We ran PBE calculations in the unnamed plane-wave code for 14 films with (110) faces, and the table gives their work function, mean nearest-neighbour distance and density of states near the Fermi level.

| crystal | crystal structure | film | work function (eV) | mean nearest-neighbour distance (Å) | DOS within 0.2 eV of the Fermi level (states/eV per atom) |
|---|---|---|---|---|---|
| NiPt(110) | P4/mmm | 7.7 Å | 5.3 | 2.59 | 1.62 |
| CoCu3(110) | Fm-3m | 8.1 Å | 4.7 | 2.47 | 1.12 |
| Al2CoRu(110) | Heusler | 6.2 Å | 4.7 | 2.51 | 1.01 |
| VNi4Mo(110) | C2/m | 9.8 Å | 4.5 | 2.46 | 1.01 |
| FeCoPd2(110) | Pmmm | 8.7 Å | 4.8 | 2.54 | 0.94 |
| FeNi(110) | P4/mmm | 8.7 Å | 4.6 | 2.48 | 0.89 |
| Mo(110) | bcc | 13.4 Å | 4.5 | 2.68 | 0.83 |
| ScTaCo2(110) | P4/mmm | 8.7 Å | 3.9 | 2.52 | 0.67 |
| FeCo(110) | CsCl type | 10.1 Å | 4.8 | 2.42 | 0.65 |
| Ta2Nb4C3(110) | C2/m | 9.2 Å | 3.3 | 2.14 | 0.59 |
| IrSn4(110) | Ccce | 11.3 Å | 4.1 | 2.71 | 0.40 |
| Sr2SnBiP2(110) | P4mm | 12.6 Å | 3.7 | 2.70 | 0.32 |
| Li2PtSb(110) | F-43m | 9.0 Å | 4.0 | 2.63 | 0.31 |
| LaAs(110) | rock salt | 15.3 Å | 3.4 | 3.03 | 0.26 |

The work function ranges from 3.3 eV for Ta2Nb4C3(110) up to 5.3 eV for NiPt(110). Crystals with a larger work function mostly have a higher density of states near the Fermi level as well. The tendency does not hold for FeCo(110) and VNi4Mo(110). The work function of FeCo(110) is larger, at 4.8 eV against 4.5 eV, but its density of states near the Fermi level is lower: 0.65 states/eV per atom against 1.01 states/eV per atom. The 3 crystals that contain nickel have a mean work function of 4.8 eV. The others average 4.2 eV.